### Band gap, volume per atom and density of crystals that contain magnesium from calculation

I ran PBE+D4 calculations in CP2K for 6 crystals that contain magnesium, and the table gives the band gap, volume per atom and density that came out of them. I did not calculate the mean atomic mass. It comes directly from the chemical formula.

```
crystal	band gap (eV)	volume per atom (Å³)	mean atomic mass (u)	density (g/cm³)
LiMg (CsCl type)	0.00	19.9	15.62	1.30
MgAl3 (Cmmm)	0.00	17.3	26.31	2.52
MgAg (CsCl type)	0.00	18.2	66.09	6.03
MgZnTe2 (R3m)	1.20	31.0	86.22	4.62
CaMg2As2 (P-3m1)	1.38	23.4	47.71	3.39
MgTe (zinc blende)	2.22	33.9	75.95	3.72
```

A larger band gap usually goes with a larger volume per atom here. Compare CaMg2As2 with MgZnTe2. Although CaMg2As2 has the larger band gap, 1.38 eV against 1.20 eV, its volume per atom of 23.4 Å³ is smaller than that of MgZnTe2, 31.0 Å³.